### Data: maximum zone-centre phonon frequency without LO shift, volume per atom and minimum optical phonon frequency of crystals that contain silicon

For each of 16 crystals that contain silicon, the table gives maximum zone-centre phonon frequency without LO shift, volume per atom and minimum optical phonon frequency. These are SevenNet-l3i5 results obtained with SevenNet.

| crystal | structure | max. phonon at Γ, no LO shift (cm⁻¹) | volume per atom (Å³) | min. optical phonon at Γ (cm⁻¹) |
|---|---|---|---|---|
| WSiC2 | P3m1 | 918 | 11.49 | 42 |
| SiGePbS6 | P2 | 512 | 33.53 | -60 |
| CrSi2 | P6_222 | 391 | 11.89 | 121 |
| Mn2FeSi | Heusler | 327 | 10.98 | 177 |
| CoNiIrSi6 | I4mm | 383 | 13.84 | 91 |
| Ag2PdSiO4 | I-4m2 | 993 | 12.16 | -532 |
| Ni2Pd2SiGe | P-6 | 369 | 13.26 | 40 |
| NiPt2Si6 | Immm | 340 | 15.26 | 73 |
| ZrCo2Si6 | Immm | 464 | 14.46 | 92 |
| PtIr2RuSi4 | Pm | 421 | 14.36 | 60 |
| Zn4SiGeO8 | P3m1 | 867 | 11.43 | -31 |
| ZrHfSiN3 | P3m1 | 724 | 10.61 | 112 |
| HgSiO3 | R32 | 775 | 10.97 | -89 |
| TiSiO4 | P6_3mc | 1058 | 20.99 | 16 |
| Sc2HfSiO7 | Cm | 1005 | 13.34 | 96 |
| Si5SnPbC5 | Pm | 934 | 14.75 | -34 |

In this table, volume per atom does not follow minimum optical phonon frequency in any clear way. A negative frequency in this table stands for an imaginary mode, which shows that the structure as given is not stable.